**Films that contain titanium: surface energy and mean nearest-neighbour distance**

We calculated the surface energy and mean nearest-neighbour distance of 12 films that contain titanium. The method was SevenNet-0, and the program was SevenNet 0.13.0.

| crystal | crystal structure | film | surface energy (J/m²) | mean nearest-neighbour distance (Å) |
|---|---|---|---|---|
| TiVO4(010) | Cmmm | 13.0 Å | 0.4 | 1.869 |
| TiSiO4(100) | Cmmm | 12.5 Å | 0.6 | 1.794 |
| TiZnO3(11-20) | R-3 | 7.6 Å | 0.9 | 1.887 |
| Ti2O3(0001) | R-3c | 6.9 Å | 1.2 | 1.939 |
| TiTaSi4(010) | Amm2 | 7.1 Å | 1.6 | 2.498 |
| ZrTiSi2(100) | Pmn2_1 | 5.6 Å | 1.8 | 2.544 |
| Ti2C(001) | Fd-3m | 8.6 Å | 1.8 | 2.086 |
| TiNiWMo(110) | F-43m | 4.4 Å | 2.1 | 2.488 |
| TiNbCN(11-20) | R3m | 6.1 Å | 2.4 | 2.035 |
| TiTaCN(11-20) | R3m | 6.1 Å | 2.5 | 2.035 |
| Ti2NbCN2(001) | Immm | 4.6 Å | 2.5 | 2.108 |
| TiTa2(0001) | P-3m1 | 5.7 Å | 2.6 | 2.642 |

In this table, mean nearest-neighbour distance and surface energy mostly rise together. A few crystals may depart from this. Compare TiTaSi4(010) with TiTaCN(11-20). The mean nearest-neighbour distance is 2.498 Å for TiTaSi4(010) and 2.035 Å for TiTaCN(11-20). The surface energy, however, is 1.6 J/m² for TiTaSi4(010) and 2.5 J/m² for TiTaCN(11-20), so that of TiTaSi4(010) is lower. The mean nearest-neighbour distance of TiTa2(0001) is the largest in this set, at 2.642 Å. At the other end, TiSiO4(100) has a mean nearest-neighbour distance of 1.794 Å.